**Calculated Young's modulus, Poisson's ratio, elastic constant C11 and elastic constant C44 of crystals that contain hafnium**

The table gives the Young's modulus, Poisson's ratio, elastic constant C11 and elastic constant C44 calculated for 13 crystals that contain hafnium. The calculations were performed with UPET at the PET-OMat-S level.

```
crystal	structure	Young's modulus (GPa)	Poisson's ratio	C11 (GPa)	C44 (GPa)
HfGe2Sn	P-4m2	18.9	0.44	65.8	4.3
ZrHfAl2Au2	P-62m	150.8	0.31	188.8	86.3
HfZnGa2N4	I-42m	172.6	0.31	201.9	81.7
HfVSiC	P4/mmm	180.6	0.29	203.1	43.6
HfFe2MoSb2	R3m	180.4	0.28	233.1	78.4
BaHfTi2O6	R3	141.4	0.33	249.1	39.9
Hf3Co3Si2Ge	P-6	224.0	0.28	259.4	121.1
HfTa2CrN4	P3m1	136.0	0.39	262.3	39.2
Hf2TaSiC2	P3m1	304.2	0.25	338.6	145.4
Hf8N5	P-4m2	248.3	0.29	361.4	91.9
ZrHfAl4C5	R3m	314.8	0.21	364.9	128.4
HfAlC2	P4/mmm	301.4	0.25	398.7	106.2
HfNb2CN2	P3m1	338.0	0.29	438.5	171.8
```

The lowest Poisson's ratio is obtained for ZrHfAl4C5, with 0.21, and the highest for HfGe2Sn, with 0.44. Crystals with a higher Poisson's ratio tend to have a lower Young's modulus. A deviation is observed for HfNb2CN2 compared with HfAlC2. Its Poisson's ratio is higher (0.29 against 0.25), but its Young's modulus (338.0 GPa) is higher than that of HfAlC2 (301.4 GPa). Likewise, Hf8N5 has a higher Poisson's ratio than HfFe2MoSb2 (0.29 and 0.28, respectively), yet the Young's modulus of Hf8N5 is higher (248.3 GPa compared with 180.4 GPa). For the 5 crystals that contain carbon, the Poisson's ratio averages 0.26, against 0.33 for all other entries.